## Table of band gap and ionisation energy for films that contain oxygen

Each row holds one of 9 films that contain oxygen. The columns give the band gap and ionisation energy, calculated with r2SCAN in the unnamed plane-wave code. The structures used here come from an earlier relaxation with PBE.

| crystal | crystal structure | film | band gap (eV) | ionisation energy (eV) |
|---|---|---|---|---|
| Li2VO3(010) | Cc | 8.5 Å | 0.448 | 4.9 |
| HfWO4(100) | P-1 | 5.0 Å | 0.604 | 3.5 |
| NaFeO2(11-20) | R-3m | 9.2 Å | 0.628 | 3.6 |
| SnO2(100) | P4_2/nmc | 10.8 Å | 0.758 | 7.0 |
| ZnO(10-10) | – | 14 Å, Zn at the surface | 1.208 | 6.0 |
| Ta2O5(010) | Pmmn | 13.1 Å | 1.549 | 5.9 |
| KSbO3(11-20) | R-3 | 8.2 Å | 2.703 | 6.6 |
| Sr2ZrHfO6(100) | I4/m | 8.7 Å | 4.133 | 6.1 |
| KBrO3(11-20) | R3m | 15.1 Å | 4.558 | 6.7 |

The ionisation energy and the band gap tend to rise together. Where the ionisation energy is higher, the band gap is mostly larger too. SnO2(100) and Sr2ZrHfO6(100) go against this tendency. SnO2(100) has the higher ionisation energy of the two (7.0 eV against 6.1 eV). Yet its band gap is smaller (0.758 eV against 4.133 eV).